### Calculated mean nearest-neighbour distance, work function and surface energy of films with (001) faces

The table lists the mean nearest-neighbour distance, work function and surface energy of 17 films with (001) faces, calculated with PBEsol in GPAW.

| crystal | crystal structure | film | mean nearest-neighbour distance (Å) | work function (eV) | surface energy (J/m²) |
|---|---|---|---|---|---|
| CsO2(001) | I4/mmm | 17.9 Å | 1.8462 | 4.172 | 0.12 |
| CuSe2(001) | Pa-3 | 6.1 Å | 2.4122 | 5.247 | 0.28 |
| MnSe(001) | rock salt | 13.1 Å | 2.5830 | 4.046 | 0.42 |
| In(001) | Cmce | 10.1 Å | 2.9832 | 3.929 | 0.45 |
| CaSi(001) | Cmcm | 9.7 Å | 2.7309 | 3.440 | 0.90 |
| RhAs2(001) | P2_1/c | 5.6 Å | 2.3617 | 4.769 | 1.14 |
| CuAg(001) | P4/nmm | 14.3 Å | 2.5824 | 4.543 | 1.14 |
| Si(001) | I4_1/amd | 9.8 Å | 2.4251 | 4.328 | 1.16 |
| MoP4(001) | C2/c | 5.4 Å | 2.2132 | 5.023 | 1.22 |
| NiIrGe(001) | P4/nmm | 6.1 Å | 2.5354 | 4.964 | 1.73 |
| TaGaAs(001) | C2 | 18.0 Å | 2.5875 | 4.206 | 1.76 |
| NiCu2(001) | I4/mmm | 5.3 Å | 2.4554 | 4.780 | 1.83 |
| HfSi2(001) | Cmcm | 5.5 Å | 2.5294 | 4.390 | 1.86 |
| TiSi2(001) | Cmcm | 5.3 Å | 2.4800 | 4.528 | 1.94 |
| TiC(001) | rock salt | 4.3 Å | 2.0929 | 3.940 | 2.04 |
| WMoSi4(001) | I4_1/amd | 3.9 Å | 2.4969 | 4.488 | 2.62 |
| HfMoSi(001) | Pnma | 16.3 Å | 2.5666 | 4.335 | 2.66 |

The surface energy is highest for HfMoSi(001) (2.66 J/m²) and lowest for CsO2(001) (0.12 J/m²). The work function and the surface energy show no clear relation in this table.